Maximum zone-centre phonon frequency without LO shift, density of states near the Fermi level and minimum optical phonon frequency for a set of crystals that contain niobium: calculated values

For 6 crystals that contain niobium, the maximum zone-centre phonon frequency without LO shift, density of states near the Fermi level and minimum optical phonon frequency were calculated with optB88-vdW using VASP 6.6.1. The results are collected in the following table.

```
crystal                max. phonon at Γ, no LO shift (cm⁻¹)  DOS within 0.2 eV of the Fermi level (states/eV per atom)  min. optical phonon at Γ (cm⁻¹)
TaNbW2 (Heusler)                                     226.68                                                       0.70                            158.0
NbMo2 (I4/mmm)                                       254.30                                                       0.51                            183.4
TiNbAl2 (Heusler)                                    289.68                                                       1.04                            141.8
NbNiSi (half-Heusler)                                290.55                                                       0.97                            248.1
TiNbMo2 (Heusler)                                    261.31                                                       1.13                            175.6
NbGe2 (I4/mmm)                                       207.52                                                       0.33                            145.9
```

The density of states near the Fermi level ranges from 0.33 states/eV per atom for NbGe2 to 1.13 states/eV per atom for TiNbMo2. There is a general tendency for the density of states near the Fermi level to be higher in crystals with a higher maximum zone-centre phonon frequency without LO shift. The tendency does not hold for NbNiSi and TiNbMo2: with 290.55 cm⁻¹ the maximum zone-centre phonon frequency without LO shift of NbNiSi is higher than the 261.31 cm⁻¹ of TiNbMo2, while the density of states near the Fermi level of NbNiSi, 0.97 states/eV per atom, is lower than that of TiNbMo2, 1.13 states/eV per atom.